For 11 point defects in crystals that contain molybdenum, we collect here the change in volume per atom and distance to the site's neighbours as obtained from PET-OMat-S calculations carried out in UPET.

\begin{tabular}{lrrrr}
\hline
crystal & crystal structure & defect & change in volume (\%) & mean distance to neighbours (Å) \\
\hline
NiMoO4 & P2/c & Ga-doped, cell of 24 atoms & -0.4 & 2.0262 \\
NbMoN2 & Pmm2 & Hf-doped, cell of 32 atoms & 0.4 & 2.2477 \\
Mg3MoN4 & Pmn2\_1 & S-doped, cell of 32 atoms & 3.8 & 2.3951 \\
ReMoTe2S2 & Imm2 & 12.5\% As & 0.3 & 2.5040 \\
ZrMoN2 & P-6m2 & Pb-doped, cell of 36 atoms & 2.4 & 2.5585 \\
CaMoO4 & I4\_1/a & Na-doped, cell of 48 atoms & 0.4 & 2.5605 \\
Mo6SbS8 & R-3 & 6.25\% Cl & 3.2 & 2.5793 \\
WMoSi4 & P2 & 8.33\% P & 0.0 & 2.6259 \\
Mo4SiGe7 & Pm & 14.3\% Al & -0.4 & 2.6362 \\
TaMo & Cmmm & W-doped, cell of 32 atoms & -0.4 & 2.7737 \\
WMo2 & CdI2 type & 25\% Zr & 2.3 & 2.7991 \\
\hline
\end{tabular}

For these crystals, the change in volume per atom and the distance to the site's neighbours appear to vary independently of one another. Of all entries, WMo2 with 25% Zr shows the largest distance to the site's neighbours and Ga-doped NiMoO4 the smallest.